Below, the maximum zone-centre phonon frequency without LO shift and elastic constant C13 of 16 crystals of space group P4/mmm are shown. These values were obtained from PET-OMat-S+D3(BJ) calculations in UPET. The column of mean atomic mass comes from the formula, not from the calculations.

```json
[
  {"crystal": "YSc5N6", "mean atomic mass (u)": 33.14, "max. phonon at Γ, no LO shift (cm⁻¹)": 636, "C13 (GPa)": 90.6},
  {"crystal": "Sc2AlGaN4", "mean atomic mass (u)": 30.33, "max. phonon at Γ, no LO shift (cm⁻¹)": 736, "C13 (GPa)": 118.7},
  {"crystal": "K2NiCl4", "mean atomic mass (u)": 39.81, "max. phonon at Γ, no LO shift (cm⁻¹)": 353, "C13 (GPa)": 8.7},
  {"crystal": "ScInN2", "mean atomic mass (u)": 46.95, "max. phonon at Γ, no LO shift (cm⁻¹)": 520, "C13 (GPa)": 118.1},
  {"crystal": "K2CuCl4", "mean atomic mass (u)": 40.51, "max. phonon at Γ, no LO shift (cm⁻¹)": 293, "C13 (GPa)": 8.9},
  {"crystal": "Rb5PH2", "mean atomic mass (u)": 57.54, "max. phonon at Γ, no LO shift (cm⁻¹)": 652, "C13 (GPa)": 0.2},
  {"crystal": "CsRbSn2I6", "mean atomic mass (u)": 121.72, "max. phonon at Γ, no LO shift (cm⁻¹)": 118, "C13 (GPa)": 5.0},
  {"crystal": "K3HI2", "mean atomic mass (u)": 62.02, "max. phonon at Γ, no LO shift (cm⁻¹)": 632, "C13 (GPa)": 1.4},
  {"crystal": "Li5PH2", "mean atomic mass (u)": 8.46, "max. phonon at Γ, no LO shift (cm⁻¹)": 928, "C13 (GPa)": 3.1},
  {"crystal": "RbKIBr", "mean atomic mass (u)": 82.84, "max. phonon at Γ, no LO shift (cm⁻¹)": 117, "C13 (GPa)": 3.0},
  {"crystal": "CsRbCa2I6", "mean atomic mass (u)": 105.99, "max. phonon at Γ, no LO shift (cm⁻¹)": 190, "C13 (GPa)": 6.2},
  {"crystal": "CsNaPb2Br6", "mean atomic mass (u)": 104.97, "max. phonon at Γ, no LO shift (cm⁻¹)": 152, "C13 (GPa)": 5.5},
  {"crystal": "Na3HI2", "mean atomic mass (u)": 53.96, "max. phonon at Γ, no LO shift (cm⁻¹)": 895, "C13 (GPa)": 1.3},
  {"crystal": "CsNaPb2Cl6", "mean atomic mass (u)": 78.30, "max. phonon at Γ, no LO shift (cm⁻¹)": 236, "C13 (GPa)": 4.8},
  {"crystal": "ScAl2InN4", "mean atomic mass (u)": 33.72, "max. phonon at Γ, no LO shift (cm⁻¹)": 751, "C13 (GPa)": 136.5},
  {"crystal": "K5PH2", "mean atomic mass (u)": 28.56, "max. phonon at Γ, no LO shift (cm⁻¹)": 715, "C13 (GPa)": 0.6}
]
```

Crystals with a higher mean atomic mass mostly have a lower maximum zone-centre phonon frequency without LO shift. This is a tendency, not a strict rule. Against this tendency, the maximum zone-centre phonon frequency without LO shift of Na3HI2 (895 cm⁻¹) is higher than that of YSc5N6 (636 cm⁻¹), although Na3HI2 has a higher mean atomic mass (53.96 u against 33.14 u). Of all entries, the maximum zone-centre phonon frequency without LO shift of Li5PH2 is highest (928 cm⁻¹). That of RbKIBr is lowest (117 cm⁻¹).